Crystals of space group P4/mmm: calculated bulk modulus and mean nearest-neighbour distance

The bulk modulus and mean nearest-neighbour distance of 6 crystals of space group P4/mmm were obtained from PBE calculations performed with Quantum ESPRESSO and are collected in the table.

| crystal | bulk modulus (GPa) | mean nearest-neighbour distance (Å) |
|---|---|---|
| LiCd | 31 | 2.884 |
| LiLa | 23 | 3.374 |
| TiAl | 114 | 2.824 |
| NaLaAsI | 38 | 3.086 |
| Rb5ICl4 | 11 | 3.398 |
| InBiN2 | 132 | 2.472 |

Among the crystals listed, the mean nearest-neighbour distance is largest for Rb5ICl4, at 3.398 Å, and smallest for InBiN2, at 2.472 Å. A tendency is observed for the mean nearest-neighbour distance to be smaller where the bulk modulus is higher. NaLaAsI goes against this: its bulk modulus is higher than that of LiCd (38 GPa against 31 GPa), yet its mean nearest-neighbour distance is larger (3.086 Å against 2.884 Å).